### Crystals of space group Cc: volume per atom, formation energy and band gap

Below are the volume per atom, formation energy and band gap of 17 crystals of space group Cc. They were calculated with the unnamed code, using PBEsol. Unlike the other columns, the mean atomic mass was obtained from the formula alone.

| crystal | volume per atom (Å³) | formation energy (eV/atom) | band gap (eV) | mean atomic mass (u) |
|---|---|---|---|---|
| Fe2NiC | 9.53 | 0.0408 | 0.00 | 45.6 |
| FeNi2C | 9.59 | 0.0394 | 0.00 | 46.3 |
| VCoAsO6 | 12.80 | -1.5287 | 0.19 | 31.2 |
| VNiSbO6 | 13.58 | -1.4821 | 0.24 | 36.4 |
| TiSiN2O | 14.09 | -1.7599 | 2.51 | 24.0 |
| AgHgAsO3 | 14.74 | -0.6206 | 1.63 | 71.9 |
| HfSiN2O | 15.10 | -1.8810 | 3.75 | 50.1 |
| ZrSiN2O | 15.32 | -1.8541 | 3.37 | 32.7 |
| GaCdCuS3 | 20.23 | -0.6045 | 0.32 | 57.0 |
| SiGe5P8 | 20.81 | 0.1155 | 0.16 | 45.6 |
| AgHgAsS3 | 21.43 | -0.1617 | 1.10 | 79.9 |
| AlGaInAs2P | 23.48 | -0.3335 | 0.90 | 65.4 |
| BeCd2Se3 | 23.65 | -0.6200 | 1.25 | 78.5 |
| CdSnAsP | 26.45 | -0.0899 | 0.00 | 84.3 |
| MgZnTeSe | 27.21 | -0.7559 | 1.71 | 74.1 |
| MgCd2Se3 | 27.43 | -0.7818 | 1.14 | 81.0 |
| ZnCd2Te3 | 31.91 | -0.3844 | 0.80 | 112.2 |

Formation energy and band gap tended to move in opposite directions: where the formation energy was higher, the band gap was mostly smaller. One exception was AgHgAsS3: its formation energy was higher than that of VCoAsO6 (-0.1617 eV/atom against -1.5287 eV/atom), yet its band gap was larger (1.10 eV against 0.19 eV). The 3 crystals that contain nitrogen had a mean band gap of 3.21 eV, the others one of 0.67 eV.